This table holds the maximum shift of a host atom and gap between filled and empty levels of 12 point defects in crystals that contain magnesium. The numbers come from PBEsol calculations run in VASP.

```
crystal     crystal structure                                               defect  max. shift of a host atom (Å)  gap between filled and empty levels (eV)
MgTaNbO6              P-42_1m                  Nb-on-Ta antisite, cell of 36 atoms                          0.006                                      2.37
Mg2Zn3O5                   Cm    Zn-on-Mg antisite (site 1 of 2), cell of 30 atoms                          0.017                                      1.36
Mg2AlIn3O8               R-3m                  In-on-Mg antisite, cell of 28 atoms                          0.081                                      0.00
MgZnGeO4                 Imma                         Mg vacancy, cell of 27 atoms                          0.084                                      0.00
MgSiN2                 Pna2_1            N vacancy (site 2 of 2), cell of 31 atoms                          0.113                                      0.32
KNaMg2As2                P4mm                  Na-on-Mg antisite, cell of 24 atoms                          0.141                                      0.00
MgHgTe2                   R3m                    Hg interstitial, cell of 29 atoms                          0.270                                      0.33
Sr2MgH6                 P-3m1                         Sr vacancy, cell of 26 atoms                          0.318                                      0.00
CaMg2Bi2                P-3m1                         Bi vacancy, cell of 29 atoms                          0.333                                      0.00
Mg4ZnO5                  C2/m  O vacancy (next to 5 Mg and 1 Zn), cell of 29 atoms                          0.430                                      2.75
Mg3HgTe3S                P3m1                     O interstitial, cell of 33 atoms                          1.042                                      0.93
MgZn2CdO4                  Pm                    Mg interstitial, cell of 33 atoms                          1.149                                      1.09
```

In this table, maximum shift of a host atom and gap between filled and empty levels show no clear relation. 6 crystals in the table contain oxygen. Their mean gap between filled and empty levels is 1.26 eV. For the others, the mean is 0.26 eV.